For this table we took 16 crystals that contain antimony and ran PBE+D4 calculations in CP2K to get their volume per atom and density. We did not compute the mean atomic mass. We just read it off the chemical formula.

```
crystal            mean atomic mass (u)  volume per atom (Å³)  density (g/cm³)
Al3SbP2 (P3m1)                    44.11                  23.0             3.19
Al2SbP (Pmn2_1)                   51.67                  24.3             3.53
AlB2SbN2 (Cm)                     33.06                  14.3             3.85
LaSbN2Cl2 (Pmm2)                  59.93                  22.5             4.42
In4SbAsP2 (Pmm2)                  89.74                  28.8             5.18
AlGa3InSb5 (Imm2)                 95.98                  30.3             5.26
Ga4SbAs3 (P3m1)                   78.18                  24.4             5.31
GaInSb2 (P3m1)                   107.02                  32.1             5.53
GaIn4Sb5 (Imm2)                  113.78                  33.9             5.57
InBSbAs (Pmm2)                    80.58                  23.0             5.82
Sb2Te2Se (R3m)                   115.54                  30.0             6.40
BiSb3Te3Se2S (Cm)                114.71                  29.4             6.47
Bi2Sb2Te3Se3 (Cm)                128.12                  30.7             6.93
Bi2Sb2Te3Se3 (Pm)                128.12                  30.3             7.02
Bi2SbAsTe5Se (Pm)                133.16                  31.0             7.13
Lu4Sb3P (Pm-3m)                  137.02                  25.9             8.79
```

For volume per atom, the range ran from 14.3 Å³ for AlB2SbN2 up to 33.9 Å³ for GaIn4Sb5. On the whole, volume per atom and mean atomic mass moved together here. Where the volume per atom was larger, the mean atomic mass was mostly higher.

An exception we marked was GaInSb2. Its volume per atom of 32.1 Å³ was larger than the 25.9 Å³ of Lu4Sb3P, but its mean atomic mass of 107.02 u came out lower than the 137.02 u of Lu4Sb3P. Among the 4 crystals that contain aluminium, the average volume per atom was 23.0 Å³, against 28.5 Å³ among all the others.